# Calculated net spin moment per atom and volume per atom for crystals of three elements

This report covers 12 crystals of three elements. Their net spin moment per atom and volume per atom were obtained from PBE calculations carried out with VASP. Measured volumes are usually slightly smaller than those from PBE, and measured densities correspondingly slightly higher.

```json
[
  {"crystal": "GdCo2Ge2", "structure": "I4/mmm", "net moment per atom (μB)": 1.421, "volume per atom (Å³)": 16.1},
  {"crystal": "YMn2O4", "structure": "I4_1/a", "net moment per atom (μB)": 1.000, "volume per atom (Å³)": 11.4},
  {"crystal": "NaEuGa6", "structure": "P4/mmm", "net moment per atom (μB)": 0.857, "volume per atom (Å³)": 20.2},
  {"crystal": "Co6BP", "structure": "C2", "net moment per atom (μB)": 0.789, "volume per atom (Å³)": 10.0},
  {"crystal": "LuFe2C", "structure": "P6_222", "net moment per atom (μB)": 0.651, "volume per atom (Å³)": 12.5},
  {"crystal": "Lu2InFe2", "structure": "P4/mbm", "net moment per atom (μB)": 0.629, "volume per atom (Å³)": 19.7},
  {"crystal": "TiNiO3", "structure": "R-3", "net moment per atom (μB)": 0.400, "volume per atom (Å³)": 10.2},
  {"crystal": "K2ReCl6", "structure": "Fm-3m", "net moment per atom (μB)": 0.333, "volume per atom (Å³)": 28.3},
  {"crystal": "NbVO4", "structure": "P-4m2", "net moment per atom (μB)": 0.330, "volume per atom (Å³)": 10.3},
  {"crystal": "CaMnGa3", "structure": "P4/mmm", "net moment per atom (μB)": 0.193, "volume per atom (Å³)": 18.8},
  {"crystal": "VTeO4", "structure": "P2_1/c", "net moment per atom (μB)": 0.167, "volume per atom (Å³)": 13.1},
  {"crystal": "Sc9V4Fe", "structure": "P6_3/mmc", "net moment per atom (μB)": 0.013, "volume per atom (Å³)": 20.2}
]
```

Among these crystals, Co6BP has the smallest volume per atom, 10.0 Å³, while K2ReCl6 has the largest volume per atom, 28.3 Å³. For this set of crystals there is no obvious connection between the volume per atom and the net spin moment per atom. For the 4 crystals that contain oxygen, the volume per atom averages 11.2 Å³, compared with 18.2 Å³ for all the others.